The Debye temperature and bulk modulus of crystals of space group Cmmm

For 9 crystals of space group Cmmm, the table gives the Debye temperature and bulk modulus. These are calculated values, obtained with PET-OMAD-S in UPET.

\begin{tabular}{lrr}
\hline
crystal & elastic Debye temperature (K) & bulk modulus (GPa) \\
\hline
TiMo3 & 367.68 & 209.7 \\
TiNbAl6 & 612.86 & 107.9 \\
LuYOs4Si4 & 334.99 & 165.2 \\
WMoO4 & 576.34 & 277.1 \\
ZrHfTi2N4 & 644.77 & 264.7 \\
AlW & 365.60 & 202.0 \\
Li7Ge2 & 424.43 & 31.5 \\
TaSbO5 & 423.86 & 131.4 \\
TiMo & 312.90 & 169.5 \\
\hline
\end{tabular}

- We see no clear trend linking the Debye temperature to the bulk modulus in this set.
- Of all the crystals listed, ZrHfTi2N4 has the highest Debye temperature (644.77 K) and TiMo the lowest (312.90 K).
- The crystals Li7Ge2 and TaSbO5 have nearly the same Debye temperature, 424.43 K and 423.86 K, but clearly different values of bulk modulus, 31.5 GPa and 131.4 GPa.